Comparing degrees of spin polarisation near the Fermi level across crystals that contain oxygen

I calculated the degrees of spin polarisation near the Fermi level of 7 crystals that contain oxygen with r2SCAN. The program used was GPAW. The results are collected in the table. The structures used here come from an earlier relaxation with PBEsol. The calculations did not produce the mean atomic mass. It was worked out from the formula.

| crystal | structure | degree of spin polarisation (%) | mean atomic mass (u) |
|---|---|---|---|
| FeRuBi2O6 | R3 | 100 | 67.1 |
| Ba2TaRuO6 | Fm-3m | 100 | 65.3 |
| BiFeO3 | R3c | 29 | 62.6 |
| TiTaO4 | Cmmm | 71 | 48.8 |
| BaLaFe2O6 | Fm-3m | 18 | 48.4 |
| BaYMnCuO5 | P4mm | 70 | 47.2 |
| SrFeO3 | cubic perovskite | 1 | 38.3 |

Crystals with a higher mean atomic mass tend to have a higher degree of spin polarisation near the Fermi level as well. This is a general trend and not a strict rule. Comparing BiFeO3 and TiTaO4 shows an exception. The mean atomic mass is higher for BiFeO3 (62.6 u) than for TiTaO4 (48.8 u). The degree of spin polarisation near the Fermi level, however, is lower for BiFeO3 (29 %) than for TiTaO4 (71 %). The mean degree of spin polarisation near the Fermi level differs between two groups. It is 37 % for the 4 crystals that contain iron. It is 80 % for the others.